Listed are 6 crystals that contain zinc together with their band gaps. The values were calculated in SIESTA with PBEsol+D3. Relaxation of the crystal structures had been carried out beforehand with PBE+D3(BJ). The column giving the mean atomic mass follows from the formula and therefore carries no computational uncertainty. Band gaps calculated with PBEsol+D3 are usually smaller than measured ones.

```
crystal   structure  band gap (eV)  mean atomic mass (u)
ZnGa2S4      spinel            1.3                 47.58
ZnGa2S4        R-3m            1.1                 47.58
ZnGa2S4       I-42m            2.0                 47.58
Zn3Sn5O8       P4mm            0.0                 57.36
ZnGa2S4       P-42m            2.1                 47.58
ZnGa2S4         I-4            2.5                 47.58
```

The largest band gap in the table belongs to ZnGa2S4 (I-4) (2.5 eV), the smallest to Zn3Sn5O8 (0.0 eV). Taken as a whole, the data suggest that a larger band gap is usually accompanied by a lower mean atomic mass.